Band gaps across crystals that contain oxygen

What follows are the calculated band gaps of 14 crystals that contain oxygen. The method was PBE, and the program was GPAW. A separate method, PBEsol, was used to relax the structures first. The mean atomic mass is not a computed result. It follows directly from each formula.

\begin{tabular}{lrrr}
\hline
crystal & structure & band gap (eV) & mean atomic mass (u) \\
\hline
Ti2CO & R-3m & 0.00 & 30.94 \\
MgZn2O3 & Cm & 1.61 & 33.84 \\
MoGeO5 & Pmn2\_1 & 0.00 & 35.51 \\
SrSc2ZrO6 & P2\_1/c & 3.07 & 36.48 \\
HfTi3O8 & Cmmm & 2.03 & 37.51 \\
ZrNbGe2O8 & P-4m2 & 0.00 & 38.12 \\
Na4IrRuO6 & C2 & 0.20 & 40.10 \\
WSiO5 & Pm & 2.60 & 41.70 \\
In6MoO12 & R-3 & 2.20 & 51.41 \\
TaO2F & P4/mmm & 1.34 & 57.99 \\
LaCuO2 & R-3m & 2.48 & 58.61 \\
Hf3TiO8 & Pmm2 & 2.73 & 59.28 \\
FeRuBi2O6 & R3 & 0.00 & 67.09 \\
InWO3 & cubic perovskite & 0.00 & 69.33 \\
\hline
\end{tabular}

There is no clear link between the band gap and the mean atomic mass in these crystals.